The table lists the mean nearest-neighbour distance and density of 18 crystals of space group R-3m, calculated with PBEsol in Quantum ESPRESSO. Mean atomic mass: taken from the formula, not from the calculations.

```
crystal,mean nearest-neighbour distance (Å),density (g/cm³),mean atomic mass (u)
W4Mo,2.7245,17.704,166
FeIr,2.6018,16.083,124
CoRu,2.5493,11.123,80
Cu,2.5092,9.359,64
AlGaAu6F12,2.0354,8.974,75
Bi4TeSe3,3.0487,8.850,150
ZnPb3Te4,3.0852,8.193,150
NiAuS2,2.2662,7.934,80
KPt2Se3,2.5926,7.356,111
Zn2GaIn3O8,2.0375,6.610,48
AlInCu2O4,1.8909,5.913,42
AlNi,2.4824,5.839,43
Sc4CuAg3O8,2.0171,5.426,43
Sn2SO3,2.1852,5.310,53
CdPtF6,1.9909,5.240,53
GaAs,2.4561,5.214,72
KScS2,2.7170,2.765,37
NaClF2,1.9641,2.537,24
```

Mean nearest-neighbour distance and mean atomic mass mostly rise together: a larger mean nearest-neighbour distance usually means a higher mean atomic mass. Counterexample: KScS2 and AlGaAu6F12. Mean nearest-neighbour distance: 2.7170 Å and 2.0354 Å. Mean atomic mass: 37 u and 75 u. So KScS2 has the larger mean nearest-neighbour distance and yet the lower mean atomic mass. Though W4Mo and KScS2 differ little in mean nearest-neighbour distance (2.7245 Å against 2.7170 Å), their mean atomic masses differ clearly (166 u against 37 u).